None of the numbers below were measured. The density of states near the Fermi level, degree of spin polarisation near the Fermi level and maximum atomic spin moment of these 10 crystals that contain ruthenium were calculated with PW91 in GPAW. For the geometry, an earlier relaxation with PBEsol was used. One property here is not a result of the calculations at all: the mean atomic mass follows from the formula alone.

| crystal | DOS within 0.2 eV of the Fermi level (states/eV per atom) | degree of spin polarisation (%) | max. spin moment of an atom (μB) | mean atomic mass (u) |
|---|---|---|---|---|
| NbMn2RuO6 (R3) | 0.368 | 99.9 | 4.2 | 40 |
| Co2Ni3PdRu2 (Pmm2) | 1.551 | 8.9 | 1.4 | 75 |
| ZrRuPb2O6 (I4/m) | 0.288 | 93.0 | 1.4 | 70 |
| RuSnPb2O6 (I4/m) | 0.450 | 93.1 | 1.3 | 73 |
| BaSrRu2O6 (Imm2) | 0.428 | 23.2 | 1.2 | 52 |
| Co3Ru2W (P3m1) | 1.152 | 1.9 | 1.2 | 94 |
| Co3Ru2Mo (P3m1) | 1.162 | 3.6 | 1.2 | 79 |
| ZrRuPb2O6 (P4/mmm) | 0.358 | 15.0 | 1.0 | 70 |
| Ti3Ru5 (Im-3m) | 0.919 | 17.5 | 0.9 | 81 |
| ZrRuN2 (P4/mmm) | 0.719 | 29.8 | 0.4 | 55 |

No crystal in the table exceeds the density of states near the Fermi level of Co2Ni3PdRu2, at 1.551 states/eV per atom, and none falls below that of ZrRuPb2O6 (I4/m), at 0.288 states/eV per atom. The density of states near the Fermi level generally follows the mean atomic mass. Crystals with a higher mean atomic mass mostly show a higher density of states near the Fermi level, even if not all of them do. Compare ZrRuPb2O6 (I4/m) with BaSrRu2O6. ZrRuPb2O6 (I4/m) has a higher mean atomic mass, 70 u against 52 u, and still its density of states near the Fermi level, at 0.288 states/eV per atom, is lower than that of BaSrRu2O6, at 0.428 states/eV per atom. Averaged over the 3 crystals that contain cobalt, the density of states near the Fermi level is 1.288 states/eV per atom. Averaged over all the others, it is 0.504 states/eV per atom.